# Computed maximum gap near the Fermi level and defect formation energy in germanium interstitials

This table holds the maximum gap near the Fermi level and defect formation energy of 15 germanium interstitials. All values were computed in VASP 6.6.1 at the r2SCAN level.

| crystal | crystal structure | defect | max. gap near the Fermi level (eV) | defect formation energy (eV) |
|---|---|---|---|---|
| Mg2TiGeO6 | R3 | Ge interstitial, cell of 41 atoms | 1.99 | 5.885 |
| Al2Ga2GeO8 | C2/m | Ge interstitial, cell of 27 atoms | 1.53 | 5.298 |
| Si2GeN4 | P1 | Ge interstitial, cell of 29 atoms | 2.16 | 5.078 |
| Si3Ge3N8 | P31c | Ge interstitial, cell of 29 atoms | 2.04 | 4.877 |
| Si3Ge5 | P-43m | Ge interstitial, cell of 33 atoms | 0.53 | 4.561 |
| Si5Ge | Imm2 | Ge interstitial, cell of 31 atoms | 0.72 | 4.521 |
| Si9Ge | Cm | Ge interstitial, cell of 31 atoms | 0.70 | 4.500 |
| Si5Ge3 | Amm2 | Ge interstitial, cell of 33 atoms | 0.64 | 4.367 |
| MgGeN2 | R3m | Ge interstitial, cell of 29 atoms | 1.39 | 4.271 |
| Si3Ge4Sn | I-42m | Ge interstitial, cell of 33 atoms | 0.28 | 4.129 |
| SiGe | zinc blende | Ge interstitial, cell of 33 atoms | 0.42 | 4.064 |
| Ba2ZnGe2O7 | P-42_1m | Ge interstitial, cell of 25 atoms | 2.49 | 3.492 |
| BeCu2GeTe4 | I-4 | Ge interstitial, cell of 41 atoms | 0.43 | 2.145 |
| SiGe3O8 | C2 | Ge interstitial, cell of 25 atoms | 2.95 | 2.048 |
| Ge2SnO6 | C2 | Ge interstitial, cell of 37 atoms | 2.17 | 1.762 |

In this table the defect formation energy and the maximum gap near the Fermi level show no clear relation. The 5 crystals that contain oxygen have a mean maximum gap near the Fermi level of 2.23 eV, the others one of 0.93 eV.

All defects here are neutral. Their energies refer to atoms exchanged with the pure elements.